This table collects calculated longitudinal speeds of sound for 12 crystals of three elements, obtained with PBEsol in Quantum ESPRESSO. The mean atomic mass follows from the chemical formula alone.

```
crystal   structure  mean atomic mass (u)  longitudinal speed of sound (km/s)
SiCO4         F-43m                    17                              11.397
Mg3ZnO4      I4/mmm                    25                               8.371
Sc2ZnO4         R3m                    31                               7.468
Ca3SiO        Pm-3m                    33                               7.148
Sc2SeN       P4/mmm                    46                               7.085
ScInN2         P3m1                    47                               6.187
ScAlRh2      P4/mmm                    69                               6.080
ZrInCu2     Heusler                    83                               4.902
Ba3PbF8       Pm-3m                    64                               4.168
NaLi3Br4      Pm-3m                    45                               3.728
NaPt2S3        R-3m                    85                               3.010
NaAuSe     P6_3/mmc                   100                               2.789
```

As a tendency, the longitudinal speed of sound and the mean atomic mass move in opposite directions. ScAlRh2 has a higher longitudinal speed of sound than NaLi3Br4, 6.080 km/s against 3.728 km/s. Its mean atomic mass is nevertheless higher, 69 u against 45 u.